Calculated bulk modulus and maximum zone-centre phonon frequency without LO shift of crystals that contain nickel

This table covers 13 crystals that contain nickel. Its columns give the bulk modulus and maximum zone-centre phonon frequency without LO shift, computed with PET-OMat-S using UPET 0.3.1. Calculations like these do not tell us whether all of these crystals can be made. Some of them exist only on paper.

```
crystal,bulk modulus (GPa),"max. phonon at Γ, no LO shift (cm⁻¹)"
NiRu3Si3Ge (Pm),192.23,428
Al2NiS4 (C2/m),78.63,399
CoNiSiGe (Pmc2_1),161.02,384
Al5NiCu4 (C2/m),117.68,377
TiNiSiGe (Pm),126.15,367
Hf2Ni3S2 (R-3m),135.56,338
Al2Ni3Pt3 (Pmmm),198.91,324
FeCoNi2 (Cmmm),177.80,295
Fe8Co3Ni (Pm-3m),131.99,284
Ni3Au (R-3m),179.04,273
CoNi8Pt3 (Pmmm),200.62,250
Ni3CuAu2Sn6 (P-3m1),92.14,242
In4NiAuSn4 (C2),50.65,174
```

Now compare the maximum zone-centre phonon frequency without LO shift with the bulk modulus. In this table there is no clear relation between them. Take the 3 crystals that contain gold as one group. Their maximum zone-centre phonon frequency without LO shift averages 230 cm⁻¹. Everything else averages 345 cm⁻¹.